### Crystals that contain antimony: mean nearest-neighbour distance and density

Below you'll find mean nearest-neighbour distance and density for 12 crystals that contain antimony. These are calculated values. I used GPAW with PBEsol.

```
crystal       structure  mean nearest-neighbour distance (Å)  density (g/cm³)
BiSbO4            P-4m2                                2.167            8.606
CrSb2              Pnn2                                2.649            7.503
Tl3SbS3             R3m                                2.682            7.446
Mo6SbSe8            R-3                                2.536            7.362
ZnCdSn2Sb4          I-4                                2.695            5.790
In4Sb3As          P-43m                                2.722            5.714
TaNb2SbO10           Pm                                1.886            5.593
Ga2In2SbAs2P         C2                                2.482            5.347
Al4GaSb5           Imm2                                2.658            4.503
AlSbAsP          Pmn2_1                                2.484            4.311
Al4Sb2AsP          P3m1                                2.501            3.762
Al4SbP3            Amm2                                2.408            2.979
```

BiSbO4 has the highest density, at 8.606 g/cm³. Al4SbP3 has the lowest, at 2.979 g/cm³. Density and mean nearest-neighbour distance don't seem related here. Neither one tells you much about the other. Group the crystals by whether they contain aluminium. The 4 that do have a mean density of 3.889 g/cm³. The others come to 6.670 g/cm³.